In this section we look at 12 crystals of space group P4/mmm, whose Debye temperature, shear modulus and elastic constant C12 were calculated with EAM in LAMMPS and are given in the table below. The column for the mean atomic mass requires no calculation, as it is given by the formula of each crystal.

| crystal | elastic Debye temperature (K) | shear modulus (GPa) | C12 (GPa) | mean atomic mass (u) |
|---|---|---|---|---|
| AgAu | 198.60 | 34.50 | 95 | 152.4 |
| FeNi6Pd | 394.57 | 66.23 | 134 | 64.3 |
| Al5Co | 417.28 | 33.60 | 55 | 32.3 |
| Ni3Pd | 361.75 | 60.15 | 81 | 70.6 |
| FeCoNiPt | 287.99 | 49.35 | 140 | 92.1 |
| Fe3Co2Ni | 394.89 | 58.99 | 154 | 57.3 |
| PdPt | 266.44 | 63.98 | 199 | 150.8 |
| FeAuPd6 | 269.59 | 48.64 | 171 | 111.4 |
| CoNi2Pd | 348.97 | 55.66 | 86 | 70.7 |
| Fe9CoPd2 | 411.60 | 71.09 | 84 | 64.5 |
| NiCu | 426.16 | 74.54 | 53 | 61.1 |
| Ta5W4Mo | 313.45 | 99.68 | 184 | 173.6 |

- In most cases, a crystal with a higher Debye temperature has a lower elastic constant C12, though this should be read as a tendency rather than a strict rule.
- Looking closely, Ta5W4Mo and AgAu do not fit the pattern. The Debye temperature is 313.45 K for Ta5W4Mo and 198.60 K for AgAu, while the elastic constant C12 is 184 GPa for Ta5W4Mo and 95 GPa for AgAu, so the elastic constant C12 of Ta5W4Mo is higher.
- The elastic constant C12 ranges from 53 GPa for NiCu up to 199 GPa for PdPt.